## Computed band gap and effective electron mass for crystals that contain tantalum

Calculations with TPSS in VASP 6.6.1 supply the band gap and effective electron mass of 8 crystals that contain tantalum, which the following table sets side by side. All calculations start from crystal structures that PBE has already relaxed. Unlike the other columns, the mean atomic mass needs no calculation beyond the formula itself.

| crystal | structure | mean atomic mass (u) | band gap (eV) | electron mass (mₑ) |
|---|---|---|---|---|
| Li2TaSbO6 | R3 | 41.26 | 3.1 | 0.679 |
| Ta3N5 | Cmcm | 76.61 | 1.3 | 0.414 |
| Li2TaAsO6 | R3 | 36.57 | 2.8 | 0.711 |
| Li2TaPO6 | R3 | 32.18 | 3.7 | 1.259 |
| TaBiO4 | Cmmm | 75.65 | 1.9 | 0.639 |
| Li2TaNbS6 | R3 | 48.01 | 0.9 | 0.553 |
| TaSbO5 | Amm2 | 54.67 | 1.2 | 0.463 |
| Ta3SbO10 | Pm | 58.90 | 1.7 | 0.958 |

The largest effective electron mass belongs to Li2TaPO6 (1.259 mₑ) and the smallest to Ta3N5 (0.414 mₑ). Where the band gap is larger, the effective electron mass tends to be larger too. With a band gap of 3.1 eV, Li2TaSbO6 outranks Ta3SbO10 at 1.7 eV. Its effective electron mass, however, comes out smaller: 0.679 mₑ for Li2TaSbO6 against 0.958 mₑ for Ta3SbO10. The series Li2TaPO6 1.259 mₑ, Li2TaAsO6 0.711 mₑ, Li2TaSbO6 0.679 mₑ changes a single element down its group, and the effective electron mass decreases throughout.